Maximum shift of a host atom and defect formation energy of point defects in crystals that contain oxygen

Below are the maximum shift of a host atom and defect formation energy for 13 point defects in crystals that contain oxygen. All values come from SevenNet-0+D3(BJ) calculations that I ran in SevenNet.

```
crystal	crystal structure	defect	max. shift of a host atom (Å)	defect formation energy (eV)
LiTaNbAgO6	C2	Li interstitial, cell of 31 atoms	0.152	-1.9
Mg2Pd3O8	P6_3mc	O vacancy (next to 3 Pd), cell of 25 atoms	0.186	1.2
AlGaO3	R32	F interstitial, cell of 41 atoms	0.203	1.5
Zr3HfO8	Amm2	Zr interstitial, cell of 25 atoms	0.296	3.9
Sc3Zn2InO8	Cm	O vacancy (site 5 of 8), cell of 27 atoms	0.383	4.6
GeO2	P3_221	O interstitial, cell of 28 atoms	0.614	4.6
ScTaO4	C2/c	O vacancy (4-fold site), cell of 23 atoms	0.222	6.3
LaGa2BiO6	R3	Ga vacancy (site 1 of 2), cell of 29 atoms	0.393	6.8
SnSiO4	P2	Sn vacancy (site 1 of 2), cell of 35 atoms	0.956	8.1
Ba3ZrTi2O9	Cmm2	Ba vacancy (site 2 of 2), cell of 29 atoms	0.094	8.7
RbBe2BO3F2	R32	B vacancy, cell of 35 atoms	0.076	11.0
ZrHf3O8	P-42m	Hf vacancy (site 2 of 2), cell of 23 atoms	0.373	16.2
BaSrHf2O6	Cmmm	Hf vacancy, cell of 29 atoms	0.410	16.8
```

Of all entries, the Hf vacancy in BaSrHf2O6 shows the highest defect formation energy (16.8 eV), while the Li interstitial in LiTaNbAgO6 shows the lowest defect formation energy (-1.9 eV). I see no clear relation between defect formation energy and maximum shift of a host atom in this table. Crystals that contain hafnium (3 of them) average 12.3 eV in defect formation energy, while the remaining ones average 5.1 eV.

The defect energies apply to neutral defects and to atoms exchanged with the pure elements.